### Films that contain indium: electron affinity, surface energy and band gap

Here we give the electron affinity, surface energy and band gap of 12 films that contain indium. The values come from PBE calculations in Quantum ESPRESSO 7.5.

```
crystal,crystal structure,film,electron affinity (eV),surface energy (J/m²),band gap (eV)
In2CO(11-20),P3m1,3.7 Å,4.770,0.7,0.38
GaIn2As2N(100),Imm2,5.9 Å,4.203,0.4,0.66
In5Sb2As3(100),Imm2,4.5 Å,3.700,0.3,1.27
InAs(11-20),wurtzite,6.5 Å,4.127,0.4,1.07
Ga2InP3(110),Cmc2_1,11.7 Å,3.791,0.6,1.50
Sc2InN3(001),Immm,9.7 Å,3.027,2.4,0.78
AlIn4P5(100),I-4,18.5 Å,3.379,0.9,1.02
YSc2In2N5(010),Imm2,7.0 Å,2.706,0.9,1.22
InSb(11-20),wurtzite,7.0 Å,4.150,0.3,0.75
GaIn2As3(11-20),P3m1,6.4 Å,4.434,0.5,0.52
Sc4InN5(001),I4/m,4.5 Å,2.407,1.0,1.50
GaInAsP(11-20),R3m,12.4 Å,4.121,0.6,0.94
```

Crystals with a larger electron affinity mostly have a smaller band gap. There are exceptions. Compare InAs(11-20) and Sc2InN3(001): electron affinity 4.127 eV and 3.027 eV, band gap 1.07 eV and 0.78 eV. Here the crystal with the larger electron affinity has the larger band gap, against the trend. Ga2InP3(110) and YSc2In2N5(010) also break the trend. The electron affinity of Ga2InP3(110) is larger, at 3.791 eV against 2.706 eV. But the band gap of Ga2InP3(110) is larger, at 1.50 eV against 1.22 eV.